Crystals that contain oxygen: calculated volume per atom and band gap

The table lists the volume per atom and band gap of 8 crystals that contain oxygen, calculated with PBE in VASP 6.6.1.

```json
[
  {"crystal": "ZnAlInO4", "structure": "Imma", "volume per atom (Å³)": 11.505, "band gap (eV)": 2.0},
  {"crystal": "ZnCuSO", "structure": "Pmmm", "volume per atom (Å³)": 14.836, "band gap (eV)": 0.0},
  {"crystal": "CdCuO2", "structure": "P4/mmm", "volume per atom (Å³)": 12.013, "band gap (eV)": 0.0},
  {"crystal": "Sr2PbO3", "structure": "Immm", "volume per atom (Å³)": 18.235, "band gap (eV)": 0.0},
  {"crystal": "Ti3VO8", "structure": "Immm", "volume per atom (Å³)": 10.518, "band gap (eV)": 0.0},
  {"crystal": "HfSnO4", "structure": "Pnc2", "volume per atom (Å³)": 12.401, "band gap (eV)": 2.8},
  {"crystal": "CsHf2InO6", "structure": "P4/mmm", "volume per atom (Å³)": 14.274, "band gap (eV)": 0.2},
  {"crystal": "Lu3TaO7", "structure": "Cmmm", "volume per atom (Å³)": 12.993, "band gap (eV)": 3.2}
]
```

Ordering the crystals by band gap does not produce a recognizable trend in the volume per atom.